### Crystals of space group Cmcm: band gaps

The table lists band gaps for 6 crystals of space group Cmcm, calculated with LDA in ABINIT. The crystal structures used here had been relaxed with r2SCAN. The mass column is derived from the formula alone.

| crystal | band gap (eV) | mean atomic mass (u) |
|---|---|---|
| WB | 0.0 | 97 |
| MoB | 0.0 | 53 |
| BaSrZr2O6 | 3.3 | 50 |
| BaSrHf2O6 | 3.7 | 68 |
| Al2O3 | 4.7 | 20 |
| K2TeOF4 | 4.7 | 37 |

A larger band gap generally goes with a lower mean atomic mass, though not in every case. The tendency does not hold for BaSrHf2O6 and MoB. Despite a larger band gap (3.7 eV against 0.0 eV), BaSrHf2O6 has a higher mean atomic mass, 68 u against 53 u.